Overview of the density and lattice parameter a of crystals of space group I-42d

Using SIESTA 5.4.2 with PBE+D3, I obtained the density and lattice parameter a of 9 crystals of space group I-42d, listed in the table below. The mean atomic mass follows from the formula alone and is not a result of the calculations.

```
crystal  density (g/cm³)   a (Å)  mean atomic mass (u)
LiGaTe2              4.6  6.3113                  83.0
MgSnP2               3.4  5.9051                  51.2
LiInTe2              4.8  6.4078                  94.2
MgSiP2               2.3  5.7478                  28.6
ZnSnAs2              5.4  5.8865                  83.5
MgZnO2               4.1  4.5822                  30.4
ZnGeAs2              5.2  5.7093                  72.0
AlAgTe2              5.3  6.3930                  97.5
GaAgTe2              5.8  6.3843                 108.2
```

There is a general tendency for the lattice parameter a to be larger when the mean atomic mass is higher. The tendency does not hold for GaAgTe2 and LiInTe2. The mean atomic mass of GaAgTe2 is higher (108.2 u, against 94.2 u for LiInTe2). Its lattice parameter a is smaller (6.3843 Å, against 6.4078 Å). Averaged over the 4 crystals that contain tellurium, the lattice parameter a is 6.3741 Å. For the remaining crystals, the mean is 5.5662 Å.